A comparison of density of states near the Fermi level and work function across films with (110) faces

The table below lists the density of states near the Fermi level and work function of 6 films with (110) faces, all calculated with r2SCAN in VASP 6.6.1.

```
crystal        crystal structure    film  DOS within 0.2 eV of the Fermi level (states/eV per atom)  work function (eV)
Ru(110)                      fcc  12.0 Å                                                      1.107                4.38
InAs(110)              rock salt  12.0 Å                                                      0.464                4.80
TiNb2Mo3(110)             P4/mmm   4.5 Å                                                      1.355                4.50
LaIrP(110)                I4_1md   8.7 Å                                                      0.502                3.38
TaO2(110)               I4_1/amd   5.7 Å                                                      0.360                3.67
NbAlRu2(110)             Heusler   6.5 Å                                                      0.707                4.54
```

Among these crystals, TiNb2Mo3(110) has the highest density of states near the Fermi level, at 1.355 states/eV per atom, while TaO2(110) has the lowest, at 0.360 states/eV per atom. Knowing the work function of a crystal in this set says little about its density of states near the Fermi level. With work functions of 4.50 eV and 4.54 eV, TiNb2Mo3(110) and NbAlRu2(110) are almost alike in this respect, but their densities of states near the Fermi level, 1.355 states/eV per atom and 0.707 states/eV per atom, are clearly apart.